I ran PBE calculations in VASP 6.6.1 on 11 crystals that contain iron to get their mean nearest-neighbour distance, density and net spin moment per atom. The table gives the results. The column with mean atomic mass is taken from the formula, not from any calculation.

```
crystal               mean nearest-neighbour distance (Å)  mean atomic mass (u)  density (g/cm³)  net moment per atom (μB)
K2NaFeF6 (Fm-3m)                                     2.20                 27.10            2.971                     0.500
YScFe2O6 (P-3m1)                                     1.99                 34.15            4.712                     0.846
TiFe2PbO6 (R3)                                       2.00                 46.28            6.560                     0.000
Fe3Co4Ni2Si3 (P-3m1)                                 2.41                 50.41            7.524                     1.110
AlFe2Co3 (P-3m1)                                     2.45                 52.58            7.549                     1.625
Fe13Ni3 (P4/mmm)                                     2.47                 56.38            8.058                     2.207
Fe2Ni (CdI2 type)                                    2.52                 56.79            8.192                     1.913
FeCo2Ni2Ru (Pm)                                      2.51                 65.36            9.372                     1.138
MnFeCo9Pt (P3m1)                                     2.51                 69.69            9.968                     1.728
EuFe2AsP (I4mm)                                      2.41                 73.91            7.617                     1.359
Fe3Ni4Hg (Pmmm)                                      2.51                 75.36           10.029                     1.295
```

Fe13Ni3 has the largest net spin moment per atom in the table, 2.207 μB, and TiFe2PbO6 the smallest, 0.000 μB. On the whole, the net spin moment per atom is larger where the mean nearest-neighbour distance is larger. Compare FeCo2Ni2Ru with AlFe2Co3: the first has the larger mean nearest-neighbour distance (2.51 Å against 2.45 Å) and still the smaller net spin moment per atom (1.138 μB against 1.625 μB).